# Table of Poisson's ratio, Grüneisen parameter, entropy at 298 K and longitudinal speed of sound for crystals that contain tellurium

The table lists the Poisson's ratio, Grüneisen parameter, entropy at 298 K and longitudinal speed of sound of 16 crystals that contain tellurium, calculated with PET-OMAD-S in UPET.

| crystal | structure | Poisson's ratio | Grüneisen parameter at 300 K | entropy at 298 K (J/(K·mol of atoms)) | longitudinal speed of sound (km/s) |
|---|---|---|---|---|---|
| Zn4TeO3 | P-43m | 0.3910 | 1.14 | 29 | 4.723 |
| K2Li2TeS | Imma | 0.2269 | 1.38 | 35 | 3.780 |
| LiAlTe2 | I-42d | 0.3302 | 0.86 | 36 | 3.269 |
| Ca2TeS | P4/mmm | 0.2317 | 2.22 | 37 | 4.870 |
| Zn4Te3S | P-43m | 0.3002 | 0.90 | 38 | 3.972 |
| Sr4TeS3 | Pm-3m | 0.2432 | 1.73 | 39 | 4.557 |
| PdPt2Te6 | R-3 | 0.3162 | 2.10 | 41 | 3.426 |
| MgCd2Te2Se | P3m1 | 0.3541 | 0.39 | 43 | 3.366 |
| MgCdTe2 | Cm | 0.3561 | 0.43 | 44 | 3.326 |
| Sr2TeSe | P4/mmm | 0.2364 | 1.27 | 44 | 3.722 |
| ZnCd2Te3 | I-4m2 | 0.3270 | 0.50 | 45 | 3.345 |
| KNaTe | P4/nmm | 0.2662 | 1.32 | 45 | 3.048 |
| Cd4Te3Se | P-43m | 0.3613 | 0.37 | 47 | 3.235 |
| K2Te | antifluorite | 0.2773 | 1.05 | 49 | 2.896 |
| Ba2TeSe | P4/mmm | 0.2740 | 1.68 | 50 | 3.357 |
| Rb6TeSe2 | Immm | 0.3084 | 1.25 | 54 | 2.568 |

Crystals with a higher longitudinal speed of sound tend to have a lower entropy at 298 K. The trend does not hold for Sr2TeSe and LiAlTe2, among others: Sr2TeSe has the higher longitudinal speed of sound of the two (3.722 km/s against 3.269 km/s) but a higher entropy at 298 K (44 J/(K·mol of atoms) against 36 J/(K·mol of atoms)).